## Results for crystals that contain germanium: band gaps

I've put the band gaps of 13 crystals that contain germanium into the table below. The figures come from LDA calculations run in PySCF 2.15.1. The crystal structures themselves come from an earlier relaxation with PBEsol. The mean atomic mass isn't a calculated result, of course: it follows directly from the formula.

| crystal | structure | mean atomic mass (u) | band gap (eV) |
|---|---|---|---|
| Ge6TeSe2S3 | P2/m | 68 | 0.00 |
| Ge2SnPb | Pmn2_1 | 118 | 0.00 |
| GeSn3S4 | R3m | 70 | 0.00 |
| Ge3SnSe2S2 | Pm | 70 | 0.00 |
| Ca2Ge | P6_3/mmc | 51 | 0.00 |
| Ru2SiGe | Pmn2_1 | 76 | 0.00 |
| TiGe | zinc blende | 60 | 0.19 |
| RbGeI3 | cubic perovskite | 108 | 0.21 |
| Si3Ge5 | P-43m | 56 | 0.34 |
| SiGe | zinc blende | 50 | 0.56 |
| TiGeO4 | Cmmm | 31 | 1.07 |
| GeSeS | Pc | 61 | 1.68 |
| K2GeF6 | P-3m1 | 29 | 5.80 |

There is a general tendency for the mean atomic mass to be lower where the band gap is larger. Take RbGeI3 and Ca2Ge, which do not fit: the band gap of RbGeI3 is larger (0.21 eV, against 0.00 eV for Ca2Ge), whilst its mean atomic mass is higher (108 u, against 51 u).